This table holds calculated band gaps for 7 crystals that contain aluminium. The method was SCAN, and the program was VASP. The crystal structures were relaxed beforehand with r2SCAN. The mean atomic masses are fixed by the formulas and were not calculated.

| crystal | mean atomic mass (u) | band gap (eV) |
|---|---|---|
| ScAl2GaO6 (R3) | 26.46 | 5.2 |
| GaAlN2 (C2/m) | 31.18 | 2.7 |
| TaAlO4 (P2/c) | 45.32 | 4.1 |
| TiAlCoCu (Pmm2) | 49.33 | 0.0 |
| Ti2AlNiCu12 (Fmm2) | 59.00 | 0.0 |
| HfNbAlC (P-6m2) | 77.60 | 0.0 |
| Al2GaSb3 (P3m1) | 81.49 | 0.6 |

Band gap and mean atomic mass tend to move in opposite directions in this table. The tendency fails for Al2GaSb3 and TiAlCoCu: band gap 0.6 eV against 0.0 eV, mean atomic mass 81.49 u against 49.33 u. The crystal with the larger band gap, Al2GaSb3, has the higher mean atomic mass.